This table lists the ionisation energy and mean nearest-neighbour distance of 16 films that contain sulfur, calculated with PBEsol in VASP.

```
crystal           crystal structure                     film  ionisation energy (eV)  mean nearest-neighbour distance (Å)
Ti3S2O4(001)                      –    7 Å, S at the surface                     6.9                                2.011
MgZnHgS3(11-20)                P3m1                    4.0 Å                     6.4                                2.285
CdZnS2(11-20)                  P3m1                    3.9 Å                     6.3                                2.296
MgCd3Se3S(11-20)                R3m                    6.4 Å                     5.8                                2.527
CsCSN(100)                     Pnma                   11.9 Å                     5.6                                1.780
ScAgS2(11-20)                   R3m                    5.5 Å                     5.6                                2.418
Mg4TeS3(11-20)                 P3m1                   10.4 Å                     5.5                                2.443
Zn6TeSe3S2(100)                  C2                   17.9 Å                     5.5                                2.362
CdHgTeS(11-20)                 P3m1                    8.7 Å                     5.4                                2.560
Na2Zn2S3(010)                P2_1/c                   10.6 Å                     5.0                                2.401
CaS(001)                  rock salt                    5.6 Å                     4.9                                2.769
RhSbS(001)                    P2_13                    6.0 Å                     4.8                                2.370
YTlS2(11-20)                   R-3m                    7.9 Å                     4.7                                2.709
Rb3Tl2AuS3(100)                   –  10 Å, Tl at the surface                     4.6                                2.834
PbSnS2(110)                  P4/mmm                    5.8 Å                     4.3                                2.595
BaSrS2(110)                       –   8 Å, Ba at the surface                     3.6                                2.941
```

Within the table, the mean nearest-neighbour distance is largest for BaSrS2(110), at 2.941 Å, and smallest for CsCSN(100), at 1.780 Å. The ionisation energy and the mean nearest-neighbour distance broadly move in opposite directions: where the ionisation energy is higher, the mean nearest-neighbour distance is usually smaller. One case that departs from this is MgCd3Se3S(11-20), whose ionisation energy of 5.8 eV exceeds the 4.8 eV of RhSbS(001), while its mean nearest-neighbour distance of 2.527 Å is larger than the 2.370 Å of RhSbS(001).